## Table of density, minimum optical phonon frequency and density of states near the Fermi level for crystals that contain silicon

Each of the 10 crystals that contain silicon in the table was calculated with PBEsol in the unnamed code, and the columns give the resulting density, minimum optical phonon frequency and density of states near the Fermi level.

```
crystal    structure  density (g/cm³)  min. optical phonon at Γ (cm⁻¹)  DOS within 0.2 eV of the Fermi level (states/eV per atom)
PtIrSiGe      Pmc2_1            13.41                             53.9                                                       0.15
Ta3NbSi2        Fmm2            12.07                            110.9                                                       0.59
NbWSiC          Pmm2             9.83                            105.2                                                       0.44
IrRuSi4       P4/mmm             7.46                             85.9                                                       0.55
ZnIn2SiO6     P4/mmm             6.81                           -276.9                                                       0.13
Si5Pb3          Pmm2             5.96                             13.0                                                       0.28
Nb2Si2C3      I4/mmm             5.90                             38.1                                                       0.49
VMoSi4          Cmmm             5.55                            196.7                                                       0.35
NiPdSi4       P4/mmm             5.32                            106.2                                                       0.33
TiSiN         I4_1md             4.52                           -135.9                                                       0.75
```

The minimum optical phonon frequency ranges from -276.9 cm⁻¹ for ZnIn2SiO6 to 196.7 cm⁻¹ for VMoSi4. Sorting by density of states near the Fermi level gives no clear order in minimum optical phonon frequency.

Negative values in the phonon table denote imaginary frequencies. An imaginary frequency means the structure is not stable in this form.